Consider the 7 crystals that contain oxygen in the table below, whose maximum atomic spin moment and band gap have been obtained from revTPSS calculations run in VASP. Before these calculations, the structures were relaxed with PBE, a different method.

| crystal | structure | max. spin moment of an atom (μB) | band gap (eV) |
|---|---|---|---|
| V2AsPO8 | Amm2 | 1.8 | 0.456 |
| Sr2PdIrO6 | I4/m | 1.3 | 0.000 |
| VO2 | rutile | 1.1 | 0.000 |
| LaCrO3 | cubic perovskite | 2.7 | 0.678 |
| AlFeBi2O6 | R3 | 4.0 | 1.228 |
| Li2V3MnO8 | R3m | 4.2 | 0.417 |
| NiO | rock salt | 1.6 | 0.000 |

As a rule, though not without exceptions, a larger band gap goes together with a larger maximum atomic spin moment in this table. One exception is LaCrO3 compared with Li2V3MnO8. Its band gap of 0.678 eV exceeds the 0.417 eV of Li2V3MnO8, while its maximum atomic spin moment of 2.7 μB is smaller than the 4.2 μB of Li2V3MnO8.